### Young's modulus and elastic constant C44 of crystals that contain zirconium

For this exercise we take 8 crystals that contain zirconium and tabulate their Young's modulus and elastic constant C44, values that were calculated with MACE-MPA-0 using MACE 0.3.16.

| crystal | structure | Young's modulus (GPa) | C44 (GPa) |
|---|---|---|---|
| Zr4HfCN4 | R3m | 374.12 | 165.8 |
| ZrWN2 | P-3m1 | 287.77 | 115.0 |
| ZrVSiC | P4/mmm | 164.53 | 30.4 |
| ZrC | zinc blende | 135.59 | 64.5 |
| ZrNbRu2 | P4/mmm | 104.20 | 42.0 |
| ZrNbPb2O6 | P4mm | 95.74 | 21.0 |
| Ba3Zr2Te7 | I4/mmm | 42.43 | 12.6 |
| Rb4ZrSe4 | P-43m | 21.58 | 7.6 |

Of all the crystals in the table, Zr4HfCN4 has the highest Young's modulus, 374.12 GPa, and Rb4ZrSe4 the lowest, 21.58 GPa. There is a general tendency for the elastic constant C44 to be higher in crystals whose Young's modulus is higher, even if not every pair follows it. A case that runs against it is ZrVSiC, whose Young's modulus of 164.53 GPa exceeds the 135.59 GPa of ZrC, while its elastic constant C44 of 30.4 GPa is lower than the value for ZrC, 64.5 GPa. Among the crystals, 3 contain carbon. Their mean Young's modulus is 224.75 GPa, against 110.34 GPa for the others.